The table below lists the maximum atomic spin moment, Fermi velocity and density of states near the Fermi level of 7 crystals of space group C2/m, all calculated with PBE in VASP.

| crystal | max. spin moment of an atom (μB) | mean Fermi velocity (×10⁵ m/s) | DOS within 0.2 eV of the Fermi level (states/eV per atom) |
|---|---|---|---|
| FePd3 | 3.20 | 3.243 | 0.95 |
| FePt3 | 3.12 | 3.375 | 1.09 |
| CoIr2Ru | 1.22 | 4.153 | 1.16 |
| FeNi2Pt | 2.81 | 2.387 | 1.29 |
| NiPt | 0.76 | 2.592 | 1.48 |
| NiPd | 0.81 | 2.285 | 1.55 |
| CoRh | 1.74 | 2.596 | 1.62 |

If you sort by maximum atomic spin moment, FePd3 comes out on top with 3.20 μB and NiPt at the bottom with 0.76 μB. On the whole, maximum atomic spin moment and density of states near the Fermi level move in opposite directions here. Where the maximum atomic spin moment is larger, the density of states near the Fermi level is usually lower. CoRh and NiPt go against the trend. The maximum atomic spin moment is larger for CoRh (1.74 μB versus 0.76 μB), but the density of states near the Fermi level of CoRh (1.62 states/eV per atom) is higher than that of NiPt (1.48 states/eV per atom).